Films that contain lead: minimum direct gap, electron affinity and ionisation energy

The table lists 16 films that contain lead with their minimum direct gap, electron affinity and ionisation energy. All values were calculated with HSE06@PBE in GPAW 26.7.0. Before these calculations, each crystal structure had been relaxed with PBEsol.

| crystal | crystal structure | film | minimum direct gap (eV) | electron affinity (eV) | ionisation energy (eV) |
|---|---|---|---|---|---|
| CdPb3Te4(100) | C2/m | 7.3 Å | 1.1 | 3.7 | 4.5 |
| PbSnS2(10-10) | R-3m | 5.9 Å | 1.0 | 3.8 | 4.8 |
| SnPbSe2(11-20) | R-3m | 8.5 Å | 1.3 | 3.6 | 4.8 |
| CaPbS2(11-20) | R-3m | 8.1 Å | 2.6 | 2.3 | 4.8 |
| PbS(110) | rock salt | 16.7 Å | 1.4 | 3.5 | 4.9 |
| CaPbTeS(11-20) | – | 9 Å, S at the surface | 2.2 | 2.8 | 4.9 |
| Pb2TeSe(11-20) | R-3m | 8.9 Å | 1.4 | 3.6 | 5.0 |
| GePbSeS(100) | Pmn2_1 | 8.0 Å | 1.4 | 3.6 | 5.0 |
| CdPbS2(11-20) | R-3m | 6.0 Å | 1.1 | 3.9 | 5.0 |
| Pb3TeSeS(11-20) | P3m1 | 8.7 Å | 1.7 | 3.5 | 5.1 |
| Pb2Bi2Te5(010) | Cm | 12.7 Å | 1.4 | 3.8 | 5.1 |
| Cd2PbS3(100) | Imm2 | 6.3 Å | 2.5 | 3.3 | 5.6 |
| Pb2P2S7(001) | C2 | 21.8 Å | 2.9 | 3.5 | 6.3 |
| CaPbF4(010) | P2_1/m | 5.6 Å | 6.1 | 1.4 | 7.4 |
| PbClF(100) | P4/nmm | 4.1 Å | 5.0 | 3.0 | 7.8 |
| PbF2(010) | Pnma | 3.9 Å | 5.9 | 2.0 | 7.9 |

Crystals with a larger minimum direct gap tend to have a higher ionisation energy as well. The rule is not strict. CaPbS2(11-20) and Pb2Bi2Te5(010) break the pattern. With 2.6 eV against 1.4 eV, CaPbS2(11-20) has the larger minimum direct gap. Its ionisation energy of 4.8 eV is lower than the 5.1 eV of Pb2Bi2Te5(010).